**Computed maximum gap near the Fermi level and distance to the site's neighbours for chlorine-doped crystals**

The table below lists the maximum gap near the Fermi level and distance to the site's neighbours of 11 chlorine-doped crystals, all calculated with PBEsol in VASP.

| crystal | crystal structure | defect | max. gap near the Fermi level (eV) | mean distance to neighbours (Å) |
|---|---|---|---|---|
| CsHF2 | I4/mcm | Cl-doped, cell of 32 atoms | 5.688 | 1.665 |
| SiGeN2O | Cm | Cl-doped, cell of 30 atoms | 3.289 | 2.248 |
| HfSiSn2O8 | Cmmm | Cl-doped, cell of 24 atoms | 1.303 | 2.355 |
| Na2Zn2O3 | P4_32_12 | Cl-doped, cell of 28 atoms | 1.173 | 2.370 |
| SiC | P6_3mc | Cl-doped, cell of 32 atoms | 1.032 | 2.373 |
| Mg4ZnO5 | C2/m | Cl-doped, cell of 30 atoms | 3.068 | 2.381 |
| ZnO | wurtzite | Cl-doped, cell of 36 atoms | 0.681 | 2.387 |
| BiSbO4 | Cmmm | Cl-doped, cell of 24 atoms | 0.841 | 2.521 |
| Zn3CdTeS3 | P3m1 | Cl-doped, cell of 32 atoms | 0.638 | 2.680 |
| MnS | R-3m | Cl-doped, cell of 28 atoms | 0.606 | 2.739 |
| Sn3Se2S4 | – | Cl-doped, sheet, cell of 27 atoms | 0.966 | 2.771 |

The largest maximum gap near the Fermi level in the table belongs to Cl-doped CsHF2 (5.688 eV), the smallest to Cl-doped MnS (0.606 eV). Crystals with a larger maximum gap near the Fermi level tend to have a smaller distance to the site's neighbours, although the trend is not without exceptions. Cl-doped Mg4ZnO5 and Cl-doped Na2Zn2O3 go against this trend. Cl-doped Mg4ZnO5 has the larger maximum gap near the Fermi level of the two (3.068 eV against 1.173 eV), yet its distance to the site's neighbours, 2.381 Å, is larger than that of Cl-doped Na2Zn2O3, 2.370 Å. Among the entries, 3 crystals contain sulfur. Their maximum gap near the Fermi level averages 0.737 eV, while the others average 2.134 eV.